## Band gap and formation energy of crystals that contain oxygen

The band gap and formation energy shown for these 14 crystals that contain oxygen come from SOGGA calculations run in VASP.

```
crystal             band gap (eV)  formation energy (eV/atom)
HfSi3O8 (Immm)               3.51                     -2.8384
WSi3O8 (Immm)                0.00                     -2.3819
MgBi2O6 (P4_2/mnm)           0.18                     -1.3202
BaMo2O6 (P-31m)              0.00                     -2.2351
LaYO3 (P-6m2)                1.72                     -3.2816
Sr2ScBiO6 (R-3)              2.21                     -2.4921
Al2O3 (R-3c)                 6.00                     -3.0614
MgBi2O6 (P-42_1m)            0.00                     -1.2197
BaWMoO6 (P312)               0.00                     -2.2747
TeO3 (R-3c)                  1.36                     -0.9449
BaSrScBiO6 (R3)              2.06                     -2.4951
Pt3O4 (Pm-3n)                0.00                     -0.4901
SeO3 (R-3c)                  0.80                     -0.3329
BeO (P4_2/mnm)               6.96                     -2.7288
```

As a rule, the band gap is smaller where the formation energy is higher, with some exceptions. TeO3 has a higher formation energy than WSi3O8 (-0.9449 eV/atom against -2.3819 eV/atom). Its band gap, at 1.36 eV, is nevertheless larger than the 0.00 eV of WSi3O8. SeO3 and BaMo2O6 form a further exception: SeO3 has the higher formation energy (-0.3329 eV/atom against -2.2351 eV/atom), yet its band gap is larger than that of BaMo2O6 (0.80 eV against 0.00 eV). The highest formation energy is found for SeO3 and the lowest for LaYO3, with -0.3329 eV/atom and -3.2816 eV/atom.